# Electron affinity, ionisation energy and minimum direct gap across a set of films with (0001) faces

Each row of the table is one of 7 films with (0001) faces. The columns hold electron affinity, ionisation energy and minimum direct gap. These were obtained from calculations with r2SCAN in VASP 6.6.1. Before these calculations, the structures had been relaxed with PBE.

<table>
<tr><th>crystal</th><th>crystal structure</th><th>film</th><th>electron affinity (eV)</th><th>ionisation energy (eV)</th><th>minimum direct gap (eV)</th></tr>
<tr><td>NaLi2Bi(0001)</td><td>–</td><td>8 Å, Na at the surface</td><td>1.515</td><td>1.89</td><td>0.4</td></tr>
<tr><td>Li3Bi(0001)</td><td>–</td><td>8 Å, Li at the surface</td><td>1.850</td><td>3.16</td><td>1.3</td></tr>
<tr><td>Ge(0001)</td><td>P6_3/mmc</td><td>6.7 Å, H-capped</td><td>3.919</td><td>4.79</td><td>0.9</td></tr>
<tr><td>Ge15As2N18(0001)</td><td>–</td><td>8 Å, As at the surface</td><td>4.604</td><td>5.79</td><td>1.2</td></tr>
<tr><td>Al2O3(0001)</td><td>R-3c</td><td>4.4 Å</td><td>1.809</td><td>5.84</td><td>4.0</td></tr>
<tr><td>SiO2(0001)</td><td>P3_221</td><td>18.4 Å</td><td>4.560</td><td>8.76</td><td>4.2</td></tr>
<tr><td>GeO2(0001)</td><td>P3_121</td><td>11.5 Å</td><td>4.862</td><td>8.78</td><td>4.2</td></tr>
</table>

As a rule, the electron affinity is larger in crystals whose ionisation energy is higher. The tendency does not hold for every pair. For Al2O3(0001), the ionisation energy is higher than for Ge(0001) (5.84 eV and 4.79 eV), but the electron affinity is smaller (1.809 eV and 3.919 eV). Compare Ge15As2N18(0001) with Al2O3(0001). Their ionisation energy values, 5.79 eV and 5.84 eV, are nearly the same. Their electron affinity values, 4.604 eV and 1.809 eV, are clearly different.